Surface energy and mean nearest-neighbour distance in a set of films that contain nitrogen

All 6 films that contain nitrogen in the table were run with PBE in Quantum ESPRESSO 7.5, and the columns give surface energy and mean nearest-neighbour distance.

```json
[
  {"crystal": "Sc2Al3GaN6(100)", "crystal structure": "C2/m", "film": "4.5 Å", "surface energy (J/m²)": 2.651, "mean nearest-neighbour distance (Å)": 2.012},
  {"crystal": "WN2(11-20)", "crystal structure": "P6_3/mmc", "film": "4.4 Å", "surface energy (J/m²)": 3.243, "mean nearest-neighbour distance (Å)": 1.541},
  {"crystal": "Al2GaInN4(11-20)", "crystal structure": "P3m1", "film": "8.1 Å", "surface energy (J/m²)": 1.495, "mean nearest-neighbour distance (Å)": 1.903},
  {"crystal": "AlN(10-10)", "crystal structure": "P6_3/mmc", "film": "11.5 Å", "surface energy (J/m²)": 1.848, "mean nearest-neighbour distance (Å)": 1.897},
  {"crystal": "Nb2VN3(100)", "crystal structure": "Pmn2_1", "film": "5.8 Å", "surface energy (J/m²)": 2.771, "mean nearest-neighbour distance (Å)": 2.044},
  {"crystal": "TaN(10-10)", "crystal structure": "P-62m", "film": "7.6 Å", "surface energy (J/m²)": 2.684, "mean nearest-neighbour distance (Å)": 2.092}
]
```

Of all entries, TaN(10-10) shows the largest mean nearest-neighbour distance, 2.092 Å, and WN2(11-20) the smallest, 1.541 Å. There's no obvious connection between mean nearest-neighbour distance and surface energy in these numbers.